## Calculated change in volume per atom and substitution energy of point defects in crystals that contain yttrium

Calculations with r2SCAN+SOC in the unnamed plane-wave code gave the change in volume per atom and substitution energy listed here for 7 point defects in crystals that contain yttrium.

<table>
<tr><th>crystal</th><th>crystal structure</th><th>defect</th><th>change in volume (%)</th><th>substitution energy (eV)</th></tr>
<tr><td>YSi2</td><td>I4_1/amd</td><td>Ga-doped, cell of 54 atoms</td><td>0.20</td><td>-0.42</td></tr>
<tr><td>YB4</td><td>P4/mbm</td><td>La-doped, cell of 40 atoms</td><td>1.37</td><td>0.36</td></tr>
<tr><td>YAl2</td><td>cubic Laves</td><td>La-doped, cell of 24 atoms</td><td>1.39</td><td>0.37</td></tr>
<tr><td>YC2</td><td>I4/mmm</td><td>La-doped, cell of 24 atoms</td><td>2.89</td><td>0.43</td></tr>
<tr><td>Y5Si3</td><td>P6_3/mcm</td><td>La-doped, cell of 32 atoms</td><td>1.18</td><td>0.51</td></tr>
<tr><td>YP5</td><td>P2_1/m</td><td>Sr-doped, cell of 36 atoms</td><td>1.41</td><td>1.33</td></tr>
<tr><td>BaY2O4</td><td>spinel</td><td>Rb-doped, cell of 56 atoms</td><td>0.33</td><td>4.95</td></tr>
</table>

We saw no clear link between the substitution energy and the change in volume per atom of these crystals. At the top of the range in change in volume per atom stood La-doped YC2 with 2.89 %, and at the bottom Ga-doped YSi2 with 0.20 %. The defects were neutral, and their energies were for atoms exchanged with the pure elements.